Using UPET with PET-OMat-S, the Young's modulus and formation energy were calculated for each of 15 crystals of space group C2/m, and the table records the results.

```
crystal     Young's modulus (GPa)  formation energy (eV/atom)
Co4Ir                       249.9                       0.040
MnFe2Co2                    207.3                       0.012
MnCoPd2                     155.0                      -0.008
ScIn7N8                     226.9                      -0.010
Cu3AuSn4                     81.0                      -0.072
Zr4V4ReW3                   135.2                      -0.166
MnPtS2                       55.1                      -0.369
ScAlGa6N8                   325.7                      -0.411
Hf6TaSi7                    107.7                      -0.489
ScGaInN3                    225.9                      -0.516
Y2AlSi2Sn                   106.0                      -0.533
ZrVC2                       357.5                      -0.562
Na2CdSnSe4                   47.8                      -0.709
Nb4V2C3N3                   356.6                      -0.720
YSc6InN8                    317.3                      -1.628
```

Sorting the crystals by Young's modulus left their formation energy values in no recognisable order. We split the table into the 3 crystals that contain cobalt and the others. The mean formation energy was 0.015 eV/atom for the first group and -0.515 eV/atom for the second.